**Effective electron mass, minimum direct gap and mean nearest-neighbour distance across a set of crystals that contain boron**

None of the values in this table are measured. The effective electron mass, minimum direct gap and mean nearest-neighbour distance of these 11 crystals that contain boron come from PBE+D3(BJ) calculations carried out in VASP.

\begin{tabular}{lrrr}
\hline
crystal & electron mass (mₑ) & minimum direct gap (eV) & mean nearest-neighbour distance (Å) \\
\hline
MgB2Br8 (P-3m1) & 0.577 & 2.1 & 2.08 \\
AlB7P8 (P-6m2) & 0.390 & 0.7 & 1.88 \\
Al2GaBN4 (Amm2) & 0.343 & 2.0 & 1.68 \\
Sc2AlB3N6 (P-6) & 1.227 & 1.8 & 1.59 \\
AlB2PN2 (Cm) & 0.656 & 1.9 & 1.59 \\
Al3B5N8 (Imm2) & 0.583 & 1.6 & 1.57 \\
AlB2N3 (Amm2) & 0.729 & 2.7 & 1.55 \\
GaB5PN5 (Amm2) & 0.479 & 1.1 & 1.50 \\
Al2B4PN5 (Amm2) & 0.463 & 1.0 & 1.48 \\
ScB7N8 (Amm2) & 1.309 & 1.7 & 1.48 \\
AlB6N7 (Fmm2) & 0.550 & 3.7 & 1.47 \\
\hline
\end{tabular}

If you look for a link between effective electron mass and mean nearest-neighbour distance in these data, you will not find a clear one. With 0.577 mₑ and 0.583 mₑ, MgB2Br8 and Al3B5N8 are almost equal in effective electron mass, yet the mean nearest-neighbour distance is 2.08 Å for MgB2Br8 and 1.57 Å for Al3B5N8.